For 16 crystals that contain nitrogen, mean nearest-neighbour distance and density of states near the Fermi level were calculated with MS-PBEl in VASP 6.6.1, and the table gives the results.

| crystal | structure | mean nearest-neighbour distance (Å) | DOS within 0.2 eV of the Fermi level (states/eV per atom) |
|---|---|---|---|
| WMoN2 | P3m1 | 1.99 | 0.7 |
| RuWN2 | P3m1 | 2.02 | 0.6 |
| VW2N3 | R32 | 2.14 | 0.5 |
| VMo2N3 | R32 | 2.13 | 0.5 |
| V6CN2 | P-31m | 1.99 | 0.5 |
| Ta2RuCN2 | Pm | 2.03 | 0.5 |
| W3N2 | R-3m | 2.18 | 0.5 |
| ZrMoN2 | P-6m2 | 2.19 | 0.4 |
| HfTiMo2N2 | Pm | 2.11 | 0.4 |
| TiN | rock salt | 2.12 | 0.4 |
| Ti3N2 | R-3m | 2.10 | 0.4 |
| ZrNbN2 | P-6m2 | 2.23 | 0.4 |
| Nb6CN2 | P-31m | 2.17 | 0.4 |
| Hf3N2 | R-3m | 2.26 | 0.3 |
| HfN | NiAs type | 2.26 | 0.3 |
| Ta2VN3 | R32 | 2.17 | 0.0 |

A higher density of states near the Fermi level tends to go with a smaller mean nearest-neighbour distance, with some exceptions. The tendency fails for W3N2 and HfTiMo2N2: density of states near the Fermi level 0.5 states/eV per atom against 0.4 states/eV per atom, mean nearest-neighbour distance 2.18 Å against 2.11 Å. The crystal with the higher density of states near the Fermi level, W3N2, has the larger mean nearest-neighbour distance.